This table holds calculated values of the bulk modulus and elastic constant C33 for 12 crystals that contain sulfur. The calculations were done in UPET 0.3.1 at the PET-MAD-S 1.6+D3(BJ) level.

```
crystal	bulk modulus (GPa)	C33 (GPa)
GeSnSe3S (P3m1)	39.4	41.41
Zn4HgSe2S3 (R3m)	67.3	130.13
Al2CS (R3m)	101.3	204.49
Hg7Se2S5 (I-4m2)	54.5	61.64
Y4As2S3 (P-6m2)	70.6	139.17
GeSnSeS3 (P3m1)	37.2	32.63
Al3Ga5S8 (P3m1)	37.9	39.00
LiGaS2 (I-42d)	48.7	68.23
HfSn4Se2S8 (P3m1)	36.9	33.06
Hf3Se2S4 (P-3m1)	33.0	28.31
Mo2TeSe2S (R3m)	41.0	41.47
Zn3HgS4 (P3m1)	71.6	140.10
```

There is a general tendency for the elastic constant C33 to be higher in crystals whose bulk modulus is higher. Compare Hg7Se2S5 with LiGaS2. Although the bulk modulus of Hg7Se2S5 (54.5 GPa) is higher than that of LiGaS2 (48.7 GPa), the elastic constant C33 of Hg7Se2S5 (61.64 GPa) is lower than that of LiGaS2 (68.23 GPa).

Averaged over the 7 crystals that contain selenium, the bulk modulus is 44.2 GPa, compared with 66.0 GPa for the remaining crystals. The highest bulk modulus in the table belongs to Al2CS (101.3 GPa). The lowest bulk modulus belongs to Hf3Se2S4 (33.0 GPa).